## Crystals that contain tantalum: effective electron mass, band gap and effective hole mass

Calculated values (LDA, SIESTA) of the effective electron mass, band gap and effective hole mass are listed for 10 crystals that contain tantalum. All structures were first relaxed with PBEsol. The mean atomic mass follows directly from the formula and was not calculated.

```
crystal,mean atomic mass (u),electron mass (mₑ),band gap (eV),hole mass (mₑ)
KLiTaNbSe6 (R3),79.37,0.44,0.4,0.702
KLiTaNbS6 (R3),51.23,0.48,0.5,1.042
TaPb2AsO6 (Amm2),76.63,0.42,0.8,0.343
TaPb2BiO6 (Amm2),90.03,0.51,1.5,0.584
ScTaSn2O6 (Pmm2),55.93,0.34,2.0,0.532
ScTaGe2O6 (Pmm2),46.72,0.55,2.5,0.774
Li2TaNbO6 (R-3),38.37,0.59,2.7,1.652
YTaO4 (P2_1),55.64,1.35,3.0,1.808
MgTa2O6 (P-42_1m),53.58,1.20,3.0,1.998
TaAlO4 (Pbcn),45.32,0.84,3.1,1.422
```

In most cases, the crystal with the larger effective hole mass also has the larger effective electron mass. This does not hold for KLiTaNbSe6 and TaPb2BiO6. The effective hole mass of KLiTaNbSe6, 0.702 mₑ, exceeds the 0.584 mₑ of TaPb2BiO6, but the effective electron mass of KLiTaNbSe6 is smaller: 0.44 mₑ against 0.51 mₑ. YTaO4 has the largest effective electron mass in the table, 1.35 mₑ, and ScTaSn2O6 the smallest, 0.34 mₑ.